# Point defects in crystals that contain germanium: maximum atomic spin moment and gap between filled and empty levels

Calculated values of maximum atomic spin moment and gap between filled and empty levels for 9 point defects in crystals that contain germanium follow. Method: PBE+D3. Program: CP2K 2026.2. The crystal structures were relaxed beforehand with PBEsol.

| crystal | crystal structure | defect | max. spin moment of an atom (μB) | gap between filled and empty levels (eV) |
|---|---|---|---|---|
| GeTe2O6 | P2_1/c | 8.33% F | 0.8 | 0.76 |
| K2GeAs2 | Ibam | 12.5% Se | 0.2 | 0.00 |
| Si2GeO6 | C2 | Li interstitial, cell of 37 atoms | 0.8 | 0.12 |
| Rb2GeS3 | C2/m | 16.7% Br | 0.3 | 0.22 |
| GeO2 | P4_2/mnm | N-doped, cell of 24 atoms | 0.9 | 0.91 |
| Si7Ge5N16 | P1 | Sb-doped, cell of 28 atoms | 0.5 | 0.28 |
| Ge3N4 | P6_3/m | N interstitial, cell of 29 atoms | 0.8 | 0.70 |
| Si3Ge3N8 | R-3m | 12.5% C | 0.5 | 0.00 |
| Si2GeN4 | Pm | 6.25% S | 0.4 | 0.40 |

Gap between filled and empty levels and maximum atomic spin moment tend to rise together: a larger gap between filled and empty levels mostly means a larger maximum atomic spin moment. The tendency fails for Si2GeN4 with 6.25% S compared with the Li interstitial in Si2GeO6: gap between filled and empty levels 0.40 eV against 0.12 eV, yet maximum atomic spin moment 0.4 μB against 0.8 μB, so its maximum atomic spin moment is smaller despite its larger gap between filled and empty levels.

Likewise, the gap between filled and empty levels of Rb2GeS3 with 16.7% Br is larger than that of Si3Ge3N8 with 12.5% C (0.22 eV against 0.00 eV), while its maximum atomic spin moment is smaller (0.3 μB against 0.5 μB). Of the crystals, 3 contain oxygen. Their mean gap between filled and empty levels is 0.60 eV, against 0.27 eV for the rest.